**Results for crystals of space group P4/mmm: shear modulus, entropy at 298 K and volume per atom**

Using UPET at the PET-OMAD-S level, we calculated the shear modulus, entropy at 298 K and volume per atom of 19 crystals of space group P4/mmm. The table summarizes the results.

```
crystal   shear modulus (GPa)  entropy at 298 K (J/(K·mol of atoms))  volume per atom (Å³)
ZrTiN2                    145                                  17.82                 10.65
HfTiC2                    160                                  17.39                 11.18
HfNbC2                    160                                  18.96                 11.57
CuIr                       82                                  36.61                 12.85
RhIr                      217                                  32.13                 13.77
TiRu6Mo                   120                                  32.30                 13.79
ZnPt                       67                                  37.82                 13.94
NiIrSi4                    52                                  23.02                 14.09
ZnNiAu2                    50                                  40.44                 14.31
RbKF2                      16                                  38.22                 20.56
Mg4SiSn                    29                                  30.81                 23.22
Na2BrCl                    14                                  40.37                 24.19
LaPbS2                     19                                  41.34                 25.12
LaSn2Pb                    15                                  51.78                 27.59
Cd3SnTe4                   22                                  50.74                 27.86
CaPbTe2                    22                                  48.45                 32.50
K2PdBr4                     7                                  46.80                 33.07
Ba2SeS                     22                                  43.61                 33.64
Rb2BrCl                     8                                  51.65                 37.73
```

At the extremes of shear modulus lie RhIr, with 217 GPa, and K2PdBr4, with 7 GPa. A higher shear modulus mostly goes with a smaller volume per atom. The trend does not hold for Ba2SeS and Na2BrCl. Although the shear modulus of Ba2SeS is higher (22 GPa versus 14 GPa), its volume per atom, 33.64 Å³, is larger than that of Na2BrCl, 24.19 Å³.